For 17 crystals that contain selenium, I give the band gaps below. These are calculated values, obtained with HSE06@PBE as implemented in GPAW. Before these calculations, all structures were relaxed with r2SCAN. Mean atomic masses come from the chemical formulas and are not part of the computed results.

\begin{tabular}{lrrr}
\hline
crystal & structure & mean atomic mass (u) & band gap (eV) \\
\hline
Pb6Te5Se & P-3m1 & 163 & 0.994 \\
CdPb3Te2Se2 & P2\_1/m & 143 & 0.873 \\
Pb3Se2S & P-3m1 & 135 & 0.723 \\
GaInTl2Se4 & I-42m & 114 & 1.088 \\
Ge2SnTe2Se & Cm & 100 & 0.624 \\
MgPbSe2 & R-3m & 97 & 1.171 \\
Mg2Cd2HgTe2Se3 & P1 & 97 & 1.656 \\
In2Se3 & P6\_1 & 93 & 1.857 \\
BaMoSe4 & I4\_1/a & 92 & 1.398 \\
Zr3HfSe8 & Amm2 & 90 & 1.272 \\
Ge8Te3Se2S3 & C2/m & 76 & 0.481 \\
ZnCd2SeS2 & I-4m2 & 72 & 1.902 \\
Zn3Cd3SeS5 & P3m1 & 64 & 2.167 \\
Zn2SeS & R3m & 60 & 2.517 \\
Rb4B4Se5S7 & P1 & 50 & 2.943 \\
SrSe2C2N2 & C2/c & 43 & 4.439 \\
Na3SeO4F & I4/mcm & 26 & 5.645 \\
\hline
\end{tabular}

The band gap and the mean atomic mass tend to move in opposite directions in this table. I note an exception in GaInTl2Se4 and Ge8Te3Se2S3. The band gap is 1.088 eV for GaInTl2Se4 and 0.481 eV for Ge8Te3Se2S3, and the mean atomic mass is 114 u and 76 u, so the mean atomic mass of GaInTl2Se4 is higher.